## Crystals of space group Pm-3m compared by elastic constant C11 and density

Here we compare 8 crystals of space group Pm-3m. We calculate their elastic constant C11 and density with SevenNet-0, using SevenNet.

```
crystal  C11 (GPa)  density (g/cm³)
Y3InP4         170             4.59
Ca3SnO          87             3.73
Zr3InN4        437             7.44
Nb3VC4         577             7.15
Ca3SnS          96             3.03
Fe3PdN         353             8.30
Ga3InN4        352             7.23
Ca3SnSe        108             3.31
```

We find the highest elastic constant C11 for Nb3VC4, at 577 GPa, and the lowest elastic constant C11 for Ca3SnO, at 87 GPa. Crystals with a higher density mostly have a higher elastic constant C11 as well. The tendency fails for Fe3PdN against Nb3VC4: the density of Fe3PdN is higher (8.30 g/cm³ versus 7.15 g/cm³), and still its elastic constant C11 is lower (353 GPa versus 577 GPa).